Listed here are 10 films with (010) faces with their electron affinity, minimum direct gap and ionisation energy, all calculated with HSE06 using VASP 6.6.1. The geometries were taken from an earlier relaxation with LDA.

| crystal | crystal structure | film | electron affinity (eV) | minimum direct gap (eV) | ionisation energy (eV) |
|---|---|---|---|---|---|
| NbAlO4(010) | Cmmm | 9.7 Å | 5.227 | 2.894 | 8.12 |
| SiSe2O6(010) | P2_1/c | 6.5 Å | 4.065 | 3.799 | 7.86 |
| BiSeI(010) | Pnma | 6.3 Å | 4.043 | 1.979 | 5.89 |
| Sb4Te3S3(010) | C2/m | 8.1 Å | 3.889 | 1.328 | 5.21 |
| TiO2(010) | Pnma | 7.4 Å | 3.805 | 5.008 | 8.78 |
| In3As2P(010) | Imm2 | 12.7 Å | 3.725 | 1.591 | 5.32 |
| AlIn2As2P(010) | Cm | 4.1 Å | 3.375 | 2.522 | 5.79 |
| ScInCu2O4(010) | C2/m | 8.1 Å | 3.003 | 1.948 | 4.95 |
| BaZn2As2(010) | Pnma | 8.4 Å | 2.535 | 1.473 | 4.01 |
| KNO3(010) | Pnma | 5.3 Å | 1.906 | 5.518 | 7.42 |

The largest minimum direct gap in the table belongs to KNO3(010), at 5.518 eV, and the smallest to Sb4Te3S3(010), at 1.328 eV. Where the minimum direct gap is larger, the ionisation energy is generally higher too. The tendency does not hold for KNO3(010) and NbAlO4(010). Here the crystal with the larger minimum direct gap, KNO3(010) (5.518 eV against 2.894 eV), has the lower ionisation energy (7.42 eV against 8.12 eV). Of the crystals listed, 5 contain oxygen. Their mean minimum direct gap is 3.833 eV, compared with 1.779 eV for the others.